### Films that contain silicon: electron affinity and mean nearest-neighbour distance

Calculations with r2SCAN in VASP 6.6.1 provide the electron affinity and mean nearest-neighbour distance of 12 films that contain silicon, which are given in the table below.

```
crystal          crystal structure    film  electron affinity (eV)  mean nearest-neighbour distance (Å)
MgSiAs2(110)                 I-42d   6.3 Å                   4.650                               2.3762
TiSiO4(010)                 Pmc2_1  15.3 Å                   3.264                               1.6527
SnSiO4(100)                P-42_1m   9.1 Å                   5.046                               1.7513
SiO2(100)                 P4_12_12   7.6 Å                   1.789                               1.6146
Al2Si2O7(001)                 C2/c  13.2 Å                   1.441                               1.6364
K2PtSi2(11-20)               P-3m1   8.6 Å                   3.565                               2.6387
ZrSiO4(110)               I4_1/amd   7.0 Å                   3.475                               1.7193
HfSiC2(11-20)                 P3m1   5.0 Å                   3.073                               1.9066
GaSiO3(11-20)                P-31m   7.0 Å                   3.807                               1.7475
SiC(100)                      C2/m  14.9 Å                   3.503                               1.7326
ZnSiN2(11-20)                 P3m1   6.1 Å                   3.827                               1.7474
Ti2PdPtSi2(100)             Pmn2_1   3.8 Å                   4.467                               2.4949
```

The largest mean nearest-neighbour distance is found for K2PtSi2(11-20) and the smallest for SiO2(100). On the whole, the crystals with the larger electron affinity are also those with the larger mean nearest-neighbour distance. SnSiO4(100) and K2PtSi2(11-20) form an exception: with electron affinity values of 5.046 eV and 3.565 eV, the mean nearest-neighbour distance of SnSiO4(100) (1.7513 Å) is smaller than that of K2PtSi2(11-20) (2.6387 Å). The electron affinity of K2PtSi2(11-20), 3.565 eV, lies close to that of SiC(100), 3.503 eV. The mean nearest-neighbour distance, however, is 2.6387 Å for K2PtSi2(11-20) and 1.7326 Å for SiC(100).